### A look at maximum gap near the Fermi level and substitution energy in chlorine-doped crystals

Here are 16 chlorine-doped crystals, each with its maximum gap near the Fermi level and substitution energy. The numbers come from calculations with PBE, run in Quantum ESPRESSO.

| crystal | crystal structure | defect | max. gap near the Fermi level (eV) | substitution energy (eV) |
|---|---|---|---|---|
| La2Zr2O7 | Fd-3m | Cl-doped, cell of 44 atoms | 3.5 | 6.27 |
| ZrO2 | P2_1/c | Cl-doped, cell of 24 atoms | 3.7 | 5.13 |
| MgZnO2 | R-3m | Cl-doped, cell of 28 atoms | 2.2 | 4.61 |
| La2O3 | P-3m1 | Cl-doped, cell of 30 atoms | 3.6 | 4.60 |
| Mg2Zn3O5 | C2/m | Cl-doped, cell of 30 atoms | 1.5 | 4.10 |
| Ta2O5 | Cmmm | Cl-doped, cell of 28 atoms | 2.4 | 3.49 |
| Ca3PbF8 | Pm-3m | Cl-doped, cell of 24 atoms | 4.9 | 3.13 |
| GaIn3O6 | R3 | Cl-doped, cell of 40 atoms | 0.9 | 3.08 |
| ZrCd2O4 | spinel | Cl-doped, cell of 28 atoms | 1.7 | 2.18 |
| ZnS | P6_3mc | Cl-doped, cell of 48 atoms | 1.7 | 1.56 |
| KAuF4 | I4/mcm | Cl-doped, cell of 24 atoms | 2.2 | 1.43 |
| Zn3Se2S | P3m1 | Cl-doped, cell of 24 atoms | 1.2 | 1.09 |
| Cd4Se3S | P-43m | Cl-doped, cell of 32 atoms | 0.6 | 0.13 |
| Cd4HgS5 | R3m | Cl-doped, cell of 30 atoms | 0.3 | -0.01 |
| PbS | rock salt | Cl-doped, cell of 32 atoms | 0.3 | -0.21 |
| SnS2 | Fd-3m | Cl-doped, cell of 24 atoms | 1.1 | -0.50 |

As a rule, the maximum gap near the Fermi level is larger where the substitution energy is higher. Compare Cl-doped MgZnO2 with Cl-doped Ca3PbF8. The substitution energy is 4.61 eV for Cl-doped MgZnO2 and 3.13 eV for Cl-doped Ca3PbF8. The maximum gap near the Fermi level is 2.2 eV for Cl-doped MgZnO2 and 4.9 eV for Cl-doped Ca3PbF8. So Cl-doped MgZnO2 has the higher substitution energy but the smaller maximum gap near the Fermi level. Split the table in two. The 6 crystals that contain sulfur average 0.9 eV in maximum gap near the Fermi level, and the remaining ones average 2.7 eV. The substitution energy of Cl-doped Ca3PbF8 is 3.13 eV, and that of Cl-doped GaIn3O6 is 3.08 eV. These are nearly the same. The maximum gap near the Fermi level, 4.9 eV against 0.9 eV, is clearly not. All defects here are neutral. Their energies assume that atoms are exchanged with the pure elements.